Table of outward shift of the neighbours, maximum shift of a host atom and defect formation energy for point defects in crystals that contain phosphorus

This table holds outward shift of the neighbours, maximum shift of a host atom and defect formation energy for 17 point defects in crystals that contain phosphorus. The values come from PET-OMat-S calculations in UPET 0.3.1.

```
crystal      crystal structure                                                                                      defect  mean outward shift of neighbours (Å)  max. shift of a host atom (Å)  defect formation energy (eV)
Hg2PBr                     R3m                                                          Br-on-P antisite, cell of 28 atoms                                  0.27                            0.7                         -1.83
AlInSbP                   P3m1                                                         Al-on-In antisite, cell of 36 atoms                                 -0.15                            0.2                         -0.34
CaZn2P2                  P-3m1                                                         Ca-on-Zn antisite, cell of 30 atoms                                  0.17                            0.2                         -0.33
Al4As3P                   Pmm2                                            P-on-As antisite (site 1 of 2), cell of 32 atoms                                 -0.07                            0.1                         -0.28
AlBP2                      R3m                                                          B-on-Al antisite, cell of 28 atoms                                 -0.26                            0.3                          0.19
Al3InSbAs2P               Amm2                                                          Sb-on-P antisite, cell of 32 atoms                                  0.21                            0.3                          1.08
Ga3SbAsP                  P3m1                                   P-on-Ga antisite (next to 1 P and 3 Sb), cell of 24 atoms                                  0.01                            0.1                          1.53
FeP2                      Pnnm                                                          P-on-Fe antisite, cell of 24 atoms                                  0.13                            0.1                          1.72
In5As4P                    R3m                                                  As vacancy (site 3 of 4), cell of 29 atoms                                 -0.19                            0.5                          2.11
Cu3PS4                  Pmn2_1                                            S-on-Cu antisite (site 2 of 2), cell of 32 atoms                                  0.23                            0.6                          2.13
TaNb3P4                     Pm                                                                Ta vacancy, cell of 31 atoms                                 -0.18                            0.6                          2.21
GaBP2                     P3m1                                    B-on-P antisite (next to 3 B and 1 Ga), cell of 36 atoms                                 -0.23                            0.3                          2.50
AlInAsP                   Pmm2                                                         Al-on-As antisite, cell of 32 atoms                                  0.04                            0.3                          2.67
AlInP2                    P3m1                                           Al-on-P antisite (next to 4 Al), cell of 32 atoms                                  0.16                            0.2                          3.69
GaAlP2                    P3m1                                            Al-on-P antisite (site 4 of 6), cell of 36 atoms                                  0.17                            0.2                          3.71
Al3AsP2                   P3m1  Al-on-P antisite (site 2 of 2), −1.2% biaxial strain in the (0001) plane, cell of 24 atoms                                  0.18                            0.3                          3.87
BaRu2P2                 I4/mmm                                                                 P vacancy, cell of 24 atoms                                  0.00                            0.0                          4.44
```

The outward shift of the neighbours ranges from -0.26 Å for the B-on-Al antisite in AlBP2 to 0.27 Å for the Br-on-P antisite in Hg2PBr. Maximum shift of a host atom and outward shift of the neighbours show no clear relation in this table.

The pure elements serve as the reservoir for exchanged atoms, and every defect is neutral.